Films with (010) faces: work function and surface energy

This section reports calculated values of the work function and surface energy for 19 films with (010) faces. All calculations were carried out in GPAW at the LDA level.

| crystal | crystal structure | film | work function (eV) | surface energy (J/m²) |
|---|---|---|---|---|
| Hf2Ti7(010) | Amm2 | 20.4 Å | 4.5 | 2.35 |
| ZrTiSi4(010) | Amm2 | 5.4 Å | 4.6 | 2.34 |
| NiGe(010) | Pnma | 6.8 Å | 4.9 | 1.87 |
| MgZnO2(010) | Cmmm | 7.7 Å | 5.3 | 3.45 |
| ZnAg3(010) | C2/m | 8.5 Å | 4.6 | 1.36 |
| PdPTe(010) | Cm | 7.3 Å | 4.9 | 0.84 |
| TaVF(010) | Cm | 7.6 Å | 4.0 | 1.87 |
| PtSi(010) | Pnma | 9.0 Å | 5.2 | 1.79 |
| Ni2SiGe(010) | P2_1/m | 6.7 Å | 5.0 | 2.04 |
| Sc2AlIn3N6(010) | C2/m | 4.8 Å | 3.9 | 2.29 |
| Os2P2NCl(010) | Pc | 11.2 Å | 5.4 | 0.64 |
| HfTiSi2(010) | P2_1/m | 3.7 Å | 4.4 | 2.26 |
| TiSi(010) | Pnma | 7.2 Å | 4.2 | 2.30 |
| Si4Ge3C(010) | Cm | 5.5 Å | 5.1 | 1.12 |
| KYAl8(010) | C2/m | 8.6 Å | 4.0 | 0.94 |
| WMo2(010) | Cmmm | 13.2 Å | 5.0 | 3.42 |
| RbKRe4As4(010) | C2/m | 4.0 Å | 4.3 | 1.38 |
| CaSn(010) | Cmcm | 11.3 Å | 2.7 | 0.51 |
| NiPtSi2(010) | Pmc2_1 | 5.7 Å | 5.0 | 2.40 |

The work function ranges from 2.7 eV for CaSn(010) to 5.4 eV for Os2P2NCl(010). Comparing the columns for surface energy and work function reveals no consistent trend.